The table below summarises the distance to the site's neighbours, change in volume per atom and substitution energy of 14 point defects in crystals that contain cadmium. All values were obtained from MACE-MPA-0+D3(BJ) calculations performed in MACE 0.3.16.

\begin{tabular}{lrrrrr}
\hline
crystal & crystal structure & defect & mean distance to neighbours (Å) & change in volume (\%) & substitution energy (eV) \\
\hline
Zn3Cd2O5 & Cm & Cl-doped, cell of 30 atoms & 2.53 & 3.4 & 0.97 \\
MgZn4CdO6 & P3m1 & S-doped, cell of 36 atoms & 2.30 & 2.7 & 2.07 \\
Y2CdS4 & spinel & Tl-doped, cell of 28 atoms & 2.74 & 2.3 & 0.89 \\
CdGeAs2 & I-42d & In-doped, cell of 32 atoms & 2.61 & 1.7 & -0.01 \\
CdGeP2 & I-42d & Sn-doped, cell of 32 atoms & 2.51 & 1.7 & 0.05 \\
Cd3SeS2 & Imm2 & Br-doped, cell of 30 atoms & 2.86 & 1.5 & 0.06 \\
MgCdTe2 & P3m1 & Bi-doped, cell of 36 atoms & 3.07 & 1.3 & 2.53 \\
CdCuAgSiS4 & I-4 & Sb-doped, cell of 32 atoms & 2.69 & 1.1 & 1.85 \\
Be3CdO4 & Pm & Ag-doped, cell of 32 atoms & 2.26 & 0.0 & 1.85 \\
Cd5SeS4 & Cm & In-doped, cell of 30 atoms & 2.56 & -0.2 & 0.23 \\
CdCuAgSiTe4 & I-4 & Ga-doped, cell of 40 atoms & 2.73 & -1.0 & 0.40 \\
Ga2CdSe4 & I-4 & Al-doped, cell of 35 atoms & 2.43 & -1.7 & -0.61 \\
NaCdSb & Pnma & Cu-doped, cell of 24 atoms & 2.70 & -2.8 & 0.51 \\
CdTe & P3\_121 & V-doped, cell of 24 atoms & 2.82 & -5.0 & 1.33 \\
\hline
\end{tabular}

No clear relationship between the distance to the site's neighbours and the change in volume per atom emerges from this table.

Only neutral defects are considered, and their energies correspond to atoms being exchanged with the pure elements.